# Crystals of space group R-3: lattice parameter c and mean nearest-neighbour distance

The following 10 crystals of space group R-3 were calculated with PBE+D3 in SIESTA, and the table gives their lattice parameter c and mean nearest-neighbour distance.

| crystal | c (Å) | mean nearest-neighbour distance (Å) |
|---|---|---|
| AlGaO3 | 13.334 | 1.8959 |
| SiSnPb2O6 | 13.547 | 2.0246 |
| ZnSnO3 | 14.126 | 2.0553 |
| CdSnF6 | 15.156 | 2.0559 |
| SrSnO3 | 16.284 | 2.1788 |
| CaCdC2O6 | 16.692 | 1.5123 |
| PI3 | 19.714 | 2.7134 |
| AsI3 | 19.952 | 2.8619 |
| SbI3 | 20.317 | 3.0387 |
| BiI3 | 20.422 | 3.1038 |

BiI3 has the largest lattice parameter c in this set (20.422 Å). The smallest value is that of AlGaO3 (13.334 Å). The mean nearest-neighbour distance and the lattice parameter c broadly rise together: a larger mean nearest-neighbour distance usually comes with a larger lattice parameter c.

ZnSnO3 and CaCdC2O6 do not follow this tendency. ZnSnO3 has the larger mean nearest-neighbour distance (2.0553 Å against 1.5123 Å), but its lattice parameter c (14.126 Å) is smaller than that of CaCdC2O6 (16.692 Å). A mean lattice parameter c of 20.101 Å is found for the 4 crystals that contain iodine, and one of 14.857 Å for the rest.